# Table of ionisation energy and minimum direct gap for films with (110) faces

This entry collects ionisation energy and minimum direct gap for 11 films with (110) faces. The values come from HSE06@PBE calculations carried out in GPAW 26.7.0. The geometries come from an earlier relaxation with PBEsol.

```
crystal	crystal structure	film	ionisation energy (eV)	minimum direct gap (eV)
RbH(110)	rock salt	4.2 Å	3.99	3.60
InAlN2(110)	P4/mmm	8.8 Å	4.49	2.65
PbTe(110)	rock salt	11.4 Å	4.66	0.66
SiGe(110)	zinc blende	17.6 Å, H-capped	4.73	1.41
InP(110)	zinc blende	12.5 Å	5.58	1.78
CsKCl2(110)	–	9 Å, Cs at the surface	5.81	5.08
ZnSe(110)	–	10 Å, Se at the surface	6.33	2.85
Rb2IBr(110)	P4/mmm	17.7 Å	6.43	5.01
BeSe(110)	zinc blende	10.9 Å	6.47	3.80
HfO2(110)	I4_1/amd	4.2 Å	6.57	4.52
HfSiO4(110)	I4_1/amd	9.3 Å	9.18	6.29
```

Where the minimum direct gap is larger, the ionisation energy is usually higher too, although the relation is not strict. The tendency does not hold for RbH(110) and SiGe(110). Although RbH(110) has a larger minimum direct gap (3.60 eV, against 1.41 eV for SiGe(110)), its ionisation energy of 3.99 eV is lower than the 4.73 eV of SiGe(110). The ionisation energy ranges from 3.99 eV for RbH(110) to 9.18 eV for HfSiO4(110).